The Young's modulus, lattice parameter c and lattice parameter b given below for 6 crystals of space group P2/c that contain oxygen come from calculations with MACE-MPA-0+D3(BJ) in MACE 0.3.16.

```
crystal	Young's modulus (GPa)	c (Å)	b (Å)
Hg2TeO4	21.4	8.4547	5.1111
YNbO4	165.4	5.3630	5.4573
NbBiO4	143.1	5.4334	5.6052
Mg2SO4	63.5	8.0789	4.3502
ZnSnO3	111.0	5.4755	5.2864
YSbO4	171.7	5.3611	5.6008
```

The Young's modulus is highest for YSbO4 (171.7 GPa) and lowest for Hg2TeO4 (21.4 GPa). Here the order by Young's modulus and the order by lattice parameter c run exactly opposite, with no exceptions.